# Computed electron affinity and ionisation energy across sheets that contain selenium

Below are 13 sheets that contain selenium with their electron affinity and ionisation energy. All values were calculated in GPAW 26.7.0 at the PBE0@PBE level. Structures were relaxed beforehand with PBE+D3(BJ).

```
crystal                   form  electron affinity (eV)  ionisation energy (eV)
HfSn2Se6          single layer                    5.01                    6.69
SnSe2             single layer                    4.73                    6.81
InBiSe3           single layer                    4.64                    6.33
ZrHf2Se6              3 layers                    4.49                    6.25
HfSe2     parallel, Se over Se                    4.42                    6.27
Sb2TeSe2              3 layers                    4.34                    5.39
InSe                  3 layers                    4.22                    6.18
Bi2Te2Se          single layer                    4.05                    6.00
As2Se3                2 layers                    3.95                    5.75
Ga2TeSe               2 layers                    3.70                    6.07
GaSe                  2 layers                    3.32                    6.18
WSeS                  3 layers                    3.30                    5.52
MoTeSe                2 layers                    2.95                    4.64
```

In crystals whose ionisation energy is higher, the electron affinity is mostly larger. Against the trend, GaSe has an electron affinity of 3.32 eV, smaller than the 4.34 eV of Sb2TeSe2, even though its ionisation energy of 6.18 eV is higher than the 5.39 eV of Sb2TeSe2.